Density and volume per atom for a set of crystals of space group I4/mmm

The density and volume per atom given here for 7 crystals of space group I4/mmm were calculated, with MACE-MPA-0 as the method and MACE 0.3.16 as the code. The mean atomic mass is listed for reference and follows from the formula, not from any calculation.

```json
[
  {"crystal": "TaGa2Ag", "density (g/cm³)": 10.54, "mean atomic mass (u)": 107, "volume per atom (Å³)": 16.9},
  {"crystal": "CuPb2N2", "density (g/cm³)": 9.79, "mean atomic mass (u)": 101, "volume per atom (Å³)": 17.2},
  {"crystal": "Ta3Nb3Co4Cu2", "density (g/cm³)": 11.32, "mean atomic mass (u)": 99, "volume per atom (Å³)": 14.5},
  {"crystal": "Ba2CdN2", "density (g/cm³)": 5.62, "mean atomic mass (u)": 83, "volume per atom (Å³)": 24.5},
  {"crystal": "LaFe2P2", "density (g/cm³)": 6.64, "mean atomic mass (u)": 63, "volume per atom (Å³)": 15.6},
  {"crystal": "YCo2B2", "density (g/cm³)": 6.38, "mean atomic mass (u)": 46, "volume per atom (Å³)": 11.9},
  {"crystal": "ZrTiNb2O8", "density (g/cm³)": 5.92, "mean atomic mass (u)": 38, "volume per atom (Å³)": 10.6}
]
```

The mean atomic mass and the volume per atom broadly follow each other in this table: where one is higher, the other is mostly larger. Against the tendency, the volume per atom of TaGa2Ag is smaller than that of Ba2CdN2 (16.9 Å³ against 24.5 Å³), even though TaGa2Ag has the higher mean atomic mass (107 u against 83 u). The largest volume per atom belongs to Ba2CdN2, at 24.5 Å³. The smallest belongs to ZrTiNb2O8, at 10.6 Å³.